### Calculated maximum atomic spin moment and change in volume per atom: point defects in crystals that contain iron

Each row is one of 10 point defects in crystals that contain iron, with its maximum atomic spin moment and change in volume per atom as calculated with PBEsol in VASP.

| crystal | crystal structure | defect | max. spin moment of an atom (μB) | change in volume (%) |
|---|---|---|---|---|
| LaFeBi2O6 | R3 | Mg-doped, cell of 40 atoms | 3.92 | 0.20 |
| AlFe2O4 | spinel | Sn-doped, cell of 28 atoms | 3.76 | 3.25 |
| LiFeO2 | I4_1/amd | Co-doped, cell of 32 atoms | 3.58 | -0.12 |
| Ba2FeWO6 | Fm-3m | Ga-doped, cell of 40 atoms | 3.56 | -0.39 |
| Fe3Pd3Pt2 | P-4m2 | 25% Zn | 2.96 | -0.83 |
| Fe2Co3Ni3 | P-4m2 | 16.7% Al | 2.69 | 1.53 |
| Fe5Co4Ni | P4/mmm | 20% Cu | 2.69 | -0.35 |
| Fe3N | P6_322 | S-doped, cell of 24 atoms | 1.99 | 4.26 |
| ZrFe2 | cubic Laves | 12.5% Ta | 1.71 | -1.08 |
| Fe5Si3 | P6_3/mcm | Co-doped, cell of 32 atoms | 1.69 | -0.11 |

Nothing in the table has a change in volume per atom above that of S-doped Fe3N, 4.26 %, or below that of ZrFe2 with 12.5% Ta, -1.08 %. Knowing the maximum atomic spin moment of one of these crystals wouldn't let us guess its change in volume per atom with any confidence.